For 18 crystals that contain indium, the table gives the density, longitudinal speed of sound and Young's modulus. These values come from calculations with PBEsol, carried out in the unnamed code.

| crystal | structure | density (g/cm³) | longitudinal speed of sound (km/s) | Young's modulus (GPa) |
|---|---|---|---|---|
| Al3InO6 | R3 | 5.116 | 8.48 | 294.6 |
| Sc3InN4 | Pm-3m | 5.503 | 8.42 | 341.9 |
| Sc3In2N5 | C2/m | 6.160 | 7.64 | 301.4 |
| Ti3InN2 | P6_3/mmc | 6.386 | 7.30 | 295.2 |
| Al2GaInP4 | Pm | 3.498 | 6.24 | 107.0 |
| In2SiGeO7 | Cm | 5.365 | 6.07 | 135.2 |
| Ga5InP6 | P3m1 | 4.290 | 5.78 | 118.4 |
| GaIn2Cu3O6 | C2/m | 6.402 | 5.65 | 121.5 |
| Al2In3P5 | I-4m2 | 3.946 | 5.59 | 94.6 |
| Ca2In2O5 | Pmm2 | 4.674 | 5.39 | 86.8 |
| GaIn3P4 | Pm | 4.658 | 5.01 | 90.7 |
| GaIn4P5 | R3m | 4.666 | 4.97 | 88.8 |
| AlGaInAs3 | Imm2 | 4.938 | 4.76 | 89.4 |
| In3As2P | Cmc2_1 | 5.341 | 4.20 | 70.5 |
| Ga3InSb2As2 | P3m1 | 5.520 | 4.18 | 77.6 |
| In2BSb3 | Imm2 | 5.977 | 3.93 | 72.5 |
| Ga2In2Sb3As | Cm | 5.619 | 3.87 | 66.0 |
| InCuAu2 | P3m1 | 13.972 | 3.27 | 58.0 |

If we set the density against the longitudinal speed of sound, no clear pattern emerges for these crystals.